# Computed basal-plane Drude plasma energy, phonon-limited resistivity at 300 K and product of resistivity and mean free path of elemental crystals

The table below collects the basal-plane Drude plasma energy, phonon-limited resistivity at 300 K and product of resistivity and mean free path of 18 elemental crystals, all of which were calculated at the r2SCAN level with the unnamed plane-wave code.

<table>
<tr><th>crystal</th><th>basal-plane Drude plasma energy (eV)</th><th>resistivity from phonons at 300 K (μΩ cm)</th><th>resistivity × mean free path (×10⁻¹⁶ Ω m²)</th></tr>
<tr><td>Hf (P6/mmm)</td><td>3.56</td><td>35.7</td><td>17.46</td></tr>
<tr><td>Na (hcp)</td><td>6.11</td><td>2.9</td><td>14.28</td></tr>
<tr><td>Hf (hcp)</td><td>4.22</td><td>27.3</td><td>14.07</td></tr>
<tr><td>Cd (P6_3/mmc)</td><td>7.87</td><td>12.0</td><td>11.39</td></tr>
<tr><td>Lu (hcp)</td><td>3.42</td><td>51.5</td><td>10.19</td></tr>
<tr><td>Sc (hcp)</td><td>3.07</td><td>57.9</td><td>9.09</td></tr>
<tr><td>Ag (P6_3/mmc)</td><td>9.11</td><td>2.0</td><td>8.62</td></tr>
<tr><td>Au (P6_3/mmc)</td><td>9.07</td><td>3.2</td><td>8.58</td></tr>
<tr><td>Au (R-3m)</td><td>9.06</td><td>3.4</td><td>8.56</td></tr>
<tr><td>Au (I4/mmm)</td><td>9.15</td><td>2.9</td><td>8.55</td></tr>
<tr><td>Cu (R-3m)</td><td>8.88</td><td>1.9</td><td>6.84</td></tr>
<tr><td>Cu (hcp)</td><td>8.85</td><td>2.2</td><td>6.65</td></tr>
<tr><td>Si (I4_1/amd)</td><td>10.47</td><td>7.7</td><td>6.48</td></tr>
<tr><td>Os (hcp)</td><td>8.09</td><td>7.3</td><td>5.59</td></tr>
<tr><td>Pd (P6_3/mmc)</td><td>6.35</td><td>19.1</td><td>4.85</td></tr>
<tr><td>Ru (hcp)</td><td>8.64</td><td>6.5</td><td>4.61</td></tr>
<tr><td>Ir (hcp)</td><td>8.71</td><td>8.8</td><td>3.88</td></tr>
<tr><td>Pt (I4/mmm)</td><td>9.98</td><td>5.0</td><td>3.85</td></tr>
</table>

The data suggest that the phonon-limited resistivity at 300 K is generally lower in crystals whose basal-plane Drude plasma energy is higher. A counterexample is provided by Si, whose basal-plane Drude plasma energy is higher than that of Cu (hcp) (10.47 eV against 8.85 eV) while its phonon-limited resistivity at 300 K is higher (7.7 μΩ cm against 2.2 μΩ cm). Cu (R-3m) has the lowest phonon-limited resistivity at 300 K in the table, 1.9 μΩ cm, whereas that of Sc, 57.9 μΩ cm, is the highest.